This entry records the Debye temperature and elastic constant C13 of 16 crystals of space group P-6m2. The values came from MACE-MPA-0 calculations run in MACE.

| crystal | elastic Debye temperature (K) | C13 (GPa) |
|---|---|---|
| TaVBe2C2 | 792.16 | 153.0 |
| NbCrMo2N4 | 714.36 | 239.9 |
| TaNb4N5 | 645.45 | 247.2 |
| TiNb4C2N3 | 592.61 | 207.2 |
| TaNb4C2N3 | 548.21 | 214.1 |
| Nb2P3 | 488.59 | 124.0 |
| Y2GaInO6 | 469.56 | 127.2 |
| Mn6NiIr | 455.43 | 44.4 |
| NbNi6Mo | 451.48 | 147.0 |
| ScCo4Si | 448.49 | 125.3 |
| Mg2PCl | 321.12 | 31.6 |
| TiWSi2 | 297.04 | 147.3 |
| LuY3Zr4Hf8 | 231.01 | 46.6 |
| MnZnSe2 | 189.16 | 31.9 |
| Sc2GaInSe6 | 186.66 | 40.2 |
| Ge3Pb | 182.14 | 28.8 |

The elastic constant C13 was highest for TaNb4N5 (247.2 GPa) and lowest for Ge3Pb (28.8 GPa). A higher Debye temperature tended to go with a higher elastic constant C13 in this table. Nb2P3 and TiWSi2 were one exception. Although Nb2P3 had the higher Debye temperature (488.59 K, against 297.04 K for TiWSi2), its elastic constant C13 of 124.0 GPa was lower than the 147.3 GPa of TiWSi2.